For this report I calculated the mean nearest-neighbour distance, net spin moment per atom and density of 11 crystals of four elements, using PBEsol in the unnamed plane-wave code, and the results are gathered in the table below. The mean atomic mass in the table is not a calculated result, as it follows directly from the chemical formula.

```json
[
  {"crystal": "MnAlNiIr (Pmmm)", "mean nearest-neighbour distance (Å)": 2.5444, "mean atomic mass (u)": 83.21, "net moment per atom (μB)": 1.085, "density (g/cm³)": 10.844},
  {"crystal": "La4MnFe3Si4 (I-42m)", "mean nearest-neighbour distance (Å)": 2.5379, "mean atomic mass (u)": 74.20, "net moment per atom (μB)": 0.178, "density (g/cm³)": 6.381},
  {"crystal": "CoCuAgRh (P1)", "mean nearest-neighbour distance (Å)": 2.5140, "mean atomic mass (u)": 83.31, "net moment per atom (μB)": 0.608, "density (g/cm³)": 10.485},
  {"crystal": "MnFe2Ni12Pt (R-3m)", "mean nearest-neighbour distance (Å)": 2.4697, "mean atomic mass (u)": 66.63, "net moment per atom (μB)": 1.003, "density (g/cm³)": 10.102},
  {"crystal": "TiMo3C2N2 (P3m1)", "mean nearest-neighbour distance (Å)": 2.1478, "mean atomic mass (u)": 48.47, "net moment per atom (μB)": 0.056, "density (g/cm³)": 8.059},
  {"crystal": "SrCu2Pb3O6 (C2)", "mean nearest-neighbour distance (Å)": 2.1370, "mean atomic mass (u)": 77.69, "net moment per atom (μB)": 0.002, "density (g/cm³)": 8.808},
  {"crystal": "CrW2MoN4 (Cm)", "mean nearest-neighbour distance (Å)": 2.0870, "mean atomic mass (u)": 71.46, "net moment per atom (μB)": 0.158, "density (g/cm³)": 12.396},
  {"crystal": "Mn4Co4CO (P4/mmm)", "mean nearest-neighbour distance (Å)": 2.0038, "mean atomic mass (u)": 48.35, "net moment per atom (μB)": 1.563, "density (g/cm³)": 7.659},
  {"crystal": "Li4Co3OF8 (Cm)", "mean nearest-neighbour distance (Å)": 1.9880, "mean atomic mass (u)": 23.28, "net moment per atom (μB)": 0.562, "density (g/cm³)": 4.155},
  {"crystal": "MgCoCu2O4 (Cm)", "mean nearest-neighbour distance (Å)": 1.9081, "mean atomic mass (u)": 34.29, "net moment per atom (μB)": 0.000, "density (g/cm³)": 5.058},
  {"crystal": "YFeBC (P4mm)", "mean nearest-neighbour distance (Å)": 1.9011, "mean atomic mass (u)": 41.89, "net moment per atom (μB)": 0.368, "density (g/cm³)": 5.848}
]
```

On the whole, crystals with a higher mean atomic mass also have a larger mean nearest-neighbour distance, although the pattern is not perfect. One exception concerns SrCu2Pb3O6 and MnFe2Ni12Pt. The mean atomic mass is higher for SrCu2Pb3O6 (77.69 u) than for MnFe2Ni12Pt (66.63 u), while the mean nearest-neighbour distance of SrCu2Pb3O6, at 2.1370 Å, is smaller than that of MnFe2Ni12Pt, at 2.4697 Å. Likewise, CrW2MoN4 has a higher mean atomic mass than TiMo3C2N2 (71.46 u and 48.47 u respectively), but the mean nearest-neighbour distance of CrW2MoN4 is smaller, with 2.0870 Å against 2.1478 Å.